This page collects calculated substitution energy and distance to the site's neighbours for 8 germanium-doped crystals. The calculations were carried out in CP2K 2026.2 at the LDA level.

```
crystal,crystal structure,defect,substitution energy (eV),mean distance to neighbours (Å)
GaSe,R3m,"Ge-doped, cell of 28 atoms",1.696,2.51
Ga3AlAs4,P-42m,"Ge-doped, −1.2% biaxial strain in the (001) plane, cell of 32 atoms",1.437,2.48
SiPbC2,P3m1,"Ge-doped, cell of 48 atoms",0.854,2.04
In2BiSb,–,"Ge-doped, sheet, cell of 24 atoms",0.792,2.86
SiP2,Pa-3,"Ge-doped, cell of 24 atoms",0.780,2.46
Bi4Se3,R-3m,"Ge-doped, cell of 28 atoms",0.387,2.86
Si,R-3,"Ge-doped, cell of 32 atoms",0.194,2.40
NaAlSi,P4/nmm,"Ge-doped, cell of 24 atoms",-0.346,2.57
```

For Ge-doped GaSe, a substitution energy of 1.696 eV is calculated, which is the highest in the table. The lowest substitution energy is that of Ge-doped NaAlSi, -0.346 eV. The distance to the site's neighbours cannot be told from the substitution energy here, since no clear relation between the two is found. Among the listed crystals, 4 contain silicon. Their mean substitution energy is 0.370 eV, against 1.078 eV for the others.

The defects are neutral, and their energies refer to atoms exchanged with the pure elements.